### Crystals of space group P2_1/m and their calculated density, formation energy and maximum zone-centre phonon frequency without LO shift

The following table holds calculated values. It gives the density, formation energy and maximum zone-centre phonon frequency without LO shift for 15 crystals of space group P2_1/m. The calculations used PET-OMat-S in UPET. The mean atomic mass is not a result of the calculations. It follows from the formula of each crystal.

| crystal | mean atomic mass (u) | density (g/cm³) | formation energy (eV/atom) | max. phonon at Γ, no LO shift (cm⁻¹) |
|---|---|---|---|---|
| HfTaNbN3 | 82.39 | 12.2 | −1.286 | 618 |
| Hf2GeN4 | 69.38 | 7.7 | −1.046 | 849 |
| Ti2BC | 29.64 | 4.6 | −0.768 | 745 |
| TiTaCo2Si2 | 67.14 | 8.5 | −0.764 | 433 |
| TiVCo2Si2 | 45.47 | 6.0 | −0.708 | 440 |
| ZrTaSi2 | 82.09 | 8.3 | −0.682 | 413 |
| TiCo2MoSi2 | 52.98 | 6.9 | −0.680 | 435 |
| MnRuP2 | 54.49 | 7.3 | −0.608 | 426 |
| Pt2SiGe | 122.72 | 12.7 | −0.568 | 375 |
| ScVB2 | 29.38 | 4.5 | −0.523 | 791 |
| WMoSi4 | 65.36 | 8.0 | −0.410 | 428 |
| MnCoB2 | 33.87 | 7.0 | −0.403 | 724 |
| InPt2Sb | 156.69 | 13.2 | −0.367 | 164 |
| VMoGe4 | 72.90 | 7.7 | −0.126 | 306 |
| AgMo | 101.91 | 10.1 | 0.398 | 219 |

Among these crystals, the maximum zone-centre phonon frequency without LO shift is highest for Hf2GeN4 (849 cm⁻¹). It is lowest for InPt2Sb (164 cm⁻¹). Crystals with a higher maximum zone-centre phonon frequency without LO shift mostly have a lower mean atomic mass. HfTaNbN3 and MnRuP2 go against this tendency. The maximum zone-centre phonon frequency without LO shift of HfTaNbN3 is higher, at 618 cm⁻¹ against 426 cm⁻¹. Yet its mean atomic mass is higher, at 82.39 u against 54.49 u. Of the crystals in the table, 3 contain boron. For these, the maximum zone-centre phonon frequency without LO shift averages 753 cm⁻¹. For the rest, it averages 426 cm⁻¹.